GPAW 26.7.0 calculations at the r2SCAN level were carried out for 16 crystals of three elements, and the resulting density and mean nearest-neighbour distance are tabulated below. Mean atomic masses are obtained from the formulas alone and were not calculated.

```
crystal   structure  density (g/cm³)  mean nearest-neighbour distance (Å)  mean atomic mass (u)
PtIrSi2        Pmm2             13.0                               2.4123                 110.9
HgPbTe2       P-4m2              6.6                               2.9391                 165.7
Sr3CaSe4      Pm-3m              4.3                               3.1025                  77.4
Sc2CdSe4      P-42m              4.1                               2.5854                  74.0
GaCuTe2      I4/mcm              6.5                               2.7935                  97.1
LaLuO3         P3m1              8.2                               2.2843                  72.4
YSeF           R-3m              4.8                               2.3375                  62.3
GeSiC2          R3m              4.4                               1.7736                  31.2
Cs3InBr6      Fm-3m              3.8                               3.0668                  99.3
TiTaSi4      P2_1/m              6.5                               2.5014                  56.9
SnCN2      P6_3/mmc              4.0                               1.5674                  39.7
Zr5HfN6       P-6m2              8.3                               2.2847                  59.9
Cu2AgSn          Pm              9.3                               2.6818                  88.4
Ga2BiAs       P-4m2              6.5                               2.5640                 105.8
Be4InAu3         R3             11.3                               2.4354                  92.7
MnAu2Sn     Heusler             12.6                               2.8990                 141.9
```

Of all entries, the mean nearest-neighbour distance is largest for Sr3CaSe4 (3.1025 Å) and smallest for SnCN2 (1.5674 Å). Crystals with a larger mean nearest-neighbour distance tend to have a higher mean atomic mass as well.

An exception is formed by Sr3CaSe4 and PtIrSi2: the mean nearest-neighbour distance of Sr3CaSe4 (3.1025 Å) is larger than that of PtIrSi2 (2.4123 Å), yet its mean atomic mass (77.4 u) is lower than that of PtIrSi2 (110.9 u). Also inconsistent with the tendency are the values for Sc2CdSe4 and Be4InAu3. The mean atomic mass of Sc2CdSe4 is lower (74.0 u against 92.7 u), even though Sc2CdSe4 has the larger mean nearest-neighbour distance (2.5854 Å against 2.4354 Å).